### Results for crystals of space group R3c: band gap and maximum atomic spin moment

Listed below are the band gap and maximum atomic spin moment of 9 crystals of space group R3c. The numbers come from calculations with r2SCAN as the method and VASP 6.6.1 as the code.

| crystal | band gap (eV) | max. spin moment of an atom (μB) |
|---|---|---|
| CuSiO3 | 0.000 | 0.6 |
| TiGaO3 | 0.000 | 0.9 |
| TiAlO3 | 0.000 | 0.9 |
| TlNiO3 | 0.000 | 1.0 |
| TiNiO3 | 2.208 | 1.6 |
| CrSbO3 | 2.455 | 2.8 |
| VCrO3 | 0.434 | 3.0 |
| InFeO3 | 1.073 | 4.1 |
| GaFeO3 | 1.114 | 4.1 |

- Crystals with a larger band gap tend to have a larger maximum atomic spin moment as well.
- The band gap of CrSbO3 is larger than that of InFeO3, 2.455 eV compared with 1.073 eV, and still its maximum atomic spin moment is smaller: 2.8 μB for CrSbO3, 4.1 μB for InFeO3.
- A further exception is TiNiO3: its band gap of 2.208 eV is larger than that of VCrO3 (0.434 eV), yet its maximum atomic spin moment of 1.6 μB is smaller than that of VCrO3, which is 3.0 μB.
- If only the 3 crystals that contain titanium are taken, the mean maximum atomic spin moment is 1.1 μB. For the crystals that remain it is 2.6 μB.